Calculated density of states near the Fermi level and work function are given here for 9 sheets that contain molybdenum. The method is PBEsol, and the program is GPAW. These calculations start from structures relaxed with PBE.

| crystal | DOS within 0.2 eV of the Fermi level (states/eV per atom) | work function (eV) |
|---|---|---|
| PtMoS4 | 0.783 | 5.3 |
| TaMoTe4 | 0.737 | 5.0 |
| NbMoSe4 | 0.624 | 5.6 |
| ReMoSe4 | 0.490 | 4.3 |
| TaMoS4 | 0.437 | 6.0 |
| MoSnTe2Se2 | 0.422 | 5.1 |
| ReMoTe4 | 0.361 | 4.4 |
| MoSnSe4 | 0.357 | 5.4 |
| VMo2S6 | 0.334 | 5.6 |

- The density of states near the Fermi level is highest for PtMoS4 (0.783 states/eV per atom). It is lowest for VMo2S6 (0.334 states/eV per atom).
- No clear link between the density of states near the Fermi level and the work function appears in these data.
- The crystals ReMoTe4 and MoSnSe4 have nearly the same density of states near the Fermi level, 0.361 states/eV per atom and 0.357 states/eV per atom. Their work function differs clearly, with 4.4 eV for ReMoTe4 and 5.4 eV for MoSnSe4.